### Calculated minimum direct gap and ionisation energy of films that contain silicon

The table below collects the calculated minimum direct gap and ionisation energy of 14 films that contain silicon, obtained with LDA in GPAW 26.7.0.

```json
[
  {"crystal": "Y2Ni2SiTe(11-20)", "crystal structure": "R3m", "film": "8.6 Å", "minimum direct gap (eV)": 0.231, "ionisation energy (eV)": 3.484},
  {"crystal": "Si2Ge5C(11-20)", "crystal structure": "P3m1", "film": "3.8 Å", "minimum direct gap (eV)": 0.485, "ionisation energy (eV)": 4.959},
  {"crystal": "SiGe3(10-10)", "crystal structure": "P6_3mc", "film": "13.6 Å, H-capped", "minimum direct gap (eV)": 0.586, "ionisation energy (eV)": 4.447},
  {"crystal": "Si3Ge(100)", "crystal structure": "C2/m", "film": "18.9 Å, H-capped", "minimum direct gap (eV)": 0.718, "ionisation energy (eV)": 4.702},
  {"crystal": "Si2Ge2SnC(11-20)", "crystal structure": "P3m1", "film": "3.8 Å", "minimum direct gap (eV)": 0.817, "ionisation energy (eV)": 5.112},
  {"crystal": "SiGe(110)", "crystal structure": "zinc blende", "film": "9.8 Å, H-capped", "minimum direct gap (eV)": 0.960, "ionisation energy (eV)": 4.609},
  {"crystal": "Si2GeSn(100)", "crystal structure": "Pmma", "film": "4.0 Å, H-capped", "minimum direct gap (eV)": 1.112, "ionisation energy (eV)": 4.803},
  {"crystal": "HfSiC2(11-20)", "crystal structure": "P3m1", "film": "8.3 Å", "minimum direct gap (eV)": 1.346, "ionisation energy (eV)": 4.104},
  {"crystal": "In2SiS(11-20)", "crystal structure": "R3m", "film": "4.3 Å", "minimum direct gap (eV)": 1.554, "ionisation energy (eV)": 5.360},
  {"crystal": "SiGe4(100)", "crystal structure": "C2/m", "film": "5.7 Å, H-capped", "minimum direct gap (eV)": 1.609, "ionisation energy (eV)": 5.015},
  {"crystal": "Si2Ge3Sn(11-20)", "crystal structure": "P3m1", "film": "4.0 Å, H-capped", "minimum direct gap (eV)": 2.082, "ionisation energy (eV)": 4.973},
  {"crystal": "SiS2(110)", "crystal structure": "I-42d", "film": "9.5 Å", "minimum direct gap (eV)": 2.272, "ionisation energy (eV)": 6.785},
  {"crystal": "SnSiO4(100)", "crystal structure": "P-42_1m", "film": "4.4 Å", "minimum direct gap (eV)": 2.677, "ionisation energy (eV)": 8.223},
  {"crystal": "SiO2(001)", "crystal structure": "P4_12_12", "film": "6.9 Å", "minimum direct gap (eV)": 3.637, "ionisation energy (eV)": 8.143}
]
```

Across the table, the minimum direct gap is largest for SiO2(001) (3.637 eV) and smallest for Y2Ni2SiTe(11-20) (0.231 eV). In general, a larger minimum direct gap goes together with a higher ionisation energy, though not in every case. Against this tendency, HfSiC2(11-20) has a larger minimum direct gap than Si2Ge5C(11-20) (1.346 eV against 0.485 eV) but a lower ionisation energy (4.104 eV against 4.959 eV). Averaged over the 8 crystals that contain germanium, the minimum direct gap comes to 1.046 eV, while the others average 1.953 eV.